Calculated density of states near the Fermi level and minimum optical phonon frequency of crystals that contain manganese

The density of states near the Fermi level and minimum optical phonon frequency below were calculated for 12 crystals that contain manganese with r2SCAN, using VASP.

```
crystal     structure  DOS within 0.2 eV of the Fermi level (states/eV per atom)  min. optical phonon at Γ (cm⁻¹)
MnFe2       CdI2 type                                                       1.60                            147.1
Mn2P           I4/mcm                                                       1.05                            182.2
Mn2B           I4/mcm                                                       0.78                            227.8
MnInNi2       Heusler                                                       0.70                            161.9
MnGaPt   half-Heusler                                                       0.65                            157.5
MnPtSn   half-Heusler                                                       0.55                            158.1
MnSi2          P4/mmm                                                       0.54                            219.8
MnGa           P4/mmm                                                       0.47                            182.8
MnAlRu2       Heusler                                                       0.39                            229.4
MnPtP    half-Heusler                                                       0.35                            199.7
MnAu2          I4/mmm                                                       0.32                            101.0
MnPtAs   half-Heusler                                                       0.30                            156.8
```

The minimum optical phonon frequency does not follow the density of states near the Fermi level in any clear way. For MnPtSn and MnSi2, density of states near the Fermi level is nearly equal (0.55 states/eV per atom against 0.54 states/eV per atom), while minimum optical phonon frequency differs clearly (158.1 cm⁻¹ against 219.8 cm⁻¹).